This table holds calculated band gaps for 10 crystals of three elements. The method is HSE06, the program PySCF 2.15.1. The structures were relaxed beforehand with r2SCAN+D3(BJ). The formula alone fixes the mean atomic mass, so it is not a result of the calculations.

\begin{tabular}{lrr}
\hline
crystal & mean atomic mass (u) & band gap (eV) \\
\hline
BiSbTe3 (R3m) & 142.7 & 0.572 \\
La2GeI2 (R-3m) & 120.8 & 0.570 \\
GaIn3Te4 (P3m1) & 115.6 & 0.714 \\
GaInTe2 (P-6m2) & 109.9 & 0.828 \\
MoTeSe (P-3m1) & 100.8 & 0.873 \\
La2GeCl2 (R-3m) & 84.3 & 0.569 \\
In2Se2S (P-3m1) & 83.9 & 0.749 \\
Ga3InS4 (P3m1) & 56.5 & 2.112 \\
Al4Se3S (P3m1) & 47.1 & 1.855 \\
AlPS4 (I222) & 31.0 & 3.494 \\
\hline
\end{tabular}

As a rule, where the mean atomic mass is higher, the band gap is smaller. GaIn3Te4 and La2GeCl2 run against this: GaIn3Te4 has the higher mean atomic mass (115.6 u against 84.3 u), yet its band gap is larger (0.714 eV against 0.569 eV). The band gap is largest for AlPS4 and smallest for La2GeCl2, at 3.494 eV and 0.569 eV.